Band gaps for a set of crystals of space group Cm that contain phosphorus

Given: the band gaps of 12 crystals of space group Cm that contain phosphorus, as calculated with PBEsol+D3(BJ) in GPAW 26.7.0. The geometries come from an earlier relaxation with another method, PBE. The mean atomic mass needs no calculation of the crystal. The formula gives it.

| crystal | band gap (eV) | mean atomic mass (u) |
|---|---|---|
| Al2AsP | 1.343 | 40 |
| Ga5InP6 | 1.018 | 54 |
| Ga2AsP | 0.803 | 61 |
| Al4B3P7 | 0.731 | 26 |
| Al3GaB2P6 | 0.700 | 30 |
| Al2Ga2InAs4P | 0.651 | 64 |
| Ga4B3P7 | 0.560 | 38 |
| Al2GaIn2As4P | 0.467 | 68 |
| AlIn2As2P | 0.399 | 73 |
| Al2In3As4P | 0.376 | 73 |
| Ga7InAs7P | 0.000 | 72 |
| In2AsP | 0.000 | 84 |

Across Al2AsP 1.343 eV, Ga2AsP 0.803 eV, In2AsP 0.000 eV, where one element moves down its group, the band gap drops step by step. As a tendency, the band gap is smaller where the mean atomic mass is higher. An exception: Al2AsP has a higher mean atomic mass than Al4B3P7 (40 u against 26 u), and still its band gap of 1.343 eV is larger than that of Al4B3P7, 0.731 eV. For the 7 crystals that contain indium, the mean band gap is 0.416 eV. For the rest it is 0.827 eV.